Below you find the volume per atom and density for 12 crystals of space group Imm2 that contain nitrogen. The numbers are calculated values. We used PBEsol in VASP. The mean atomic mass is listed for comparison. It is worked out from the formula alone.

```
crystal       volume per atom (Å³)  density (g/cm³)  mean atomic mass (u)
B5As2N3                        8.6             4.77                 24.59
ZrHfTi3N5                     10.3             7.79                 48.34
Ta2W2CN3                      10.4            15.58                 97.95
ZrHfTaN3                      11.2            12.20                 82.11
Zr2HfNb2C2N3                  11.5             8.87                 61.28
ZrHfMoN3                      11.5             9.79                 67.95
WMo3N2                        11.9            11.61                 83.28
Zr3Ge3N8                      12.1             5.90                 43.12
Ge2N2O                        13.8             4.55                 37.85
LaScInN3                      14.4             6.53                 56.78
Ga2Sb3AsN4                    16.8             6.29                 63.57
Al3Ga2P4N                     18.0             3.30                 35.83
```

The highest density belongs to Ta2W2CN3 (15.58 g/cm³). The lowest density belongs to Al3Ga2P4N (3.30 g/cm³). Crystals with a higher density tend to have a higher mean atomic mass as well. Take ZrHfTi3N5 and Ga2Sb3AsN4. The density of ZrHfTi3N5 is higher, 7.79 g/cm³ against 6.29 g/cm³. But its mean atomic mass is lower, 48.34 u against 63.57 u. The crystal Ga2Sb3AsN4 has heavier atoms than ZrHfTi3N5, yet a lower density. The reason is space. Each atom in Ga2Sb3AsN4 has a volume of 16.8 Å³, while in ZrHfTi3N5 it is 10.3 Å³.